## Calculated maximum zone-centre phonon frequency without LO shift, lattice parameter a and formation energy of crystals with the half-Heusler structure that contain antimony

For 11 crystals with the half-Heusler structure that contain antimony, the table gives the maximum zone-centre phonon frequency without LO shift, lattice parameter a and formation energy as obtained from MACE-MPA-0 calculations carried out with MACE 0.3.16.

| crystal | max. phonon at Γ, no LO shift (cm⁻¹) | a (Å) | formation energy (eV/atom) |
|---|---|---|---|
| TbNiSb | 168 | 6.3803 | −0.910 |
| TiFeSb | 167 | 5.9351 | −0.396 |
| ScNiSb | 234 | 6.1095 | −0.906 |
| TaFeSb | 189 | 5.9058 | −0.165 |
| LuNiSb | 182 | 6.2562 | −0.897 |
| DyNiSb | 167 | 6.3625 | −0.910 |
| NiReSb | 207 | 5.8748 | 0.621 |
| NbFeSb | 215 | 5.8932 | −0.335 |
| VFeSb | 215 | 5.7928 | −0.120 |
| HoNiSb | 175 | 6.3503 | −0.909 |
| InNiSb | 149 | 6.3041 | −0.156 |

There is a general tendency in the table for the lattice parameter a to be smaller when the formation energy is higher. InNiSb and TiFeSb go against this trend. InNiSb has the higher formation energy of the two (−0.156 eV/atom against −0.396 eV/atom), yet its lattice parameter a, 6.3041 Å, is larger than that of TiFeSb, 5.9351 Å. Down one group of the periodic table, the formation energy changes direction along the way: VFeSb −0.120 eV/atom, NbFeSb −0.335 eV/atom, TaFeSb −0.165 eV/atom.